Calculations with LDA, performed in VASP, yield the densities of states near the Fermi level of the 16 crystals of space group P-3m1 listed below. The crystal structures had previously been relaxed with PBEsol. No calculation enters the mean atomic mass, which is given by the formula of each crystal.

| crystal | mean atomic mass (u) | DOS within 0.2 eV of the Fermi level (states/eV per atom) |
|---|---|---|
| SiGeSn | 73.1 | 0.055 |
| Li5In4 | 54.9 | 0.166 |
| Nb4CN3 | 53.2 | 0.301 |
| Zr2HfN3 | 67.2 | 0.304 |
| Ta2NbC3 | 81.8 | 0.315 |
| Y3Si2I | 75.0 | 0.331 |
| Y3Si2Br | 67.1 | 0.334 |
| Y3Si2Cl | 59.7 | 0.340 |
| Zr2TiN3 | 45.4 | 0.340 |
| Al2Ga | 41.2 | 0.387 |
| HfW2N3 | 98.0 | 0.391 |
| HfNb2N3 | 67.7 | 0.417 |
| Ti2MoN3 | 39.0 | 0.509 |
| ZnCu2SnO4 | 46.9 | 0.563 |
| SrMn2As2 | 69.5 | 0.779 |
| Hf3Zn2Au | 143.9 | 0.968 |

No systematic dependence of the mean atomic mass on the density of states near the Fermi level can be discerned among the crystals listed. The density of states near the Fermi level hardly distinguishes Al2Ga from HfW2N3 (0.387 states/eV per atom against 0.391 states/eV per atom). The mean atomic mass, however, is 41.2 u for Al2Ga and 98.0 u for HfW2N3. Of all crystals listed, Hf3Zn2Au has the highest density of states near the Fermi level (0.968 states/eV per atom) and SiGeSn the lowest (0.055 states/eV per atom).